Computed maximum atomic spin moment, maximum gap near the Fermi level and substitution energy for a set of point defects in crystals that contain aluminium

For 6 point defects in crystals that contain aluminium, the maximum atomic spin moment, maximum gap near the Fermi level and substitution energy were calculated with PBE using Quantum ESPRESSO 7.5. The results are given in the table below.

\begin{tabular}{lrrrrr}
\hline
crystal & crystal structure & defect & max. spin moment of an atom (μB) & max. gap near the Fermi level (eV) & substitution energy (eV) \\
\hline
Al2O3 & R-3c & H-doped, cell of 40 atoms & 0.06 & 5.18 & 7.86 \\
Al2GaN3 & Cm & Ti-doped, cell of 36 atoms & 0.55 & 3.28 & -0.41 \\
Al3InN4 & P-43m & Zn-doped, cell of 32 atoms & 0.12 & 2.32 & 1.09 \\
GaAlN2 & C222 & Hg-doped, −0.5\% biaxial strain in the (110) plane, cell of 32 atoms & 0.11 & 1.67 & 6.92 \\
AlGa3O6 & R3 & Pb-doped, cell of 40 atoms & 0.12 & 1.46 & 7.30 \\
AlInP2 & R3m & Pb-doped, cell of 28 atoms & 0.13 & 0.69 & 1.61 \\
\hline
\end{tabular}

- With 0.55 μB, Ti-doped Al2GaN3 showed the largest maximum atomic spin moment of all entries. At the other end, the maximum atomic spin moment of H-doped Al2O3 was 0.06 μB.
- In most cases, a larger maximum atomic spin moment was accompanied by a lower substitution energy.
- For Pb-doped AlGa3O6 and Hg-doped GaAlN2, the relation was reversed: Pb-doped AlGa3O6 had the larger maximum atomic spin moment (0.12 μB, compared with 0.11 μB), yet its substitution energy (7.30 eV) was higher than that of Hg-doped GaAlN2 (6.92 eV).
- Grouping the crystals showed that the 3 that contain gallium had an average maximum atomic spin moment of 0.26 μB, while the remaining ones had an average of 0.10 μB.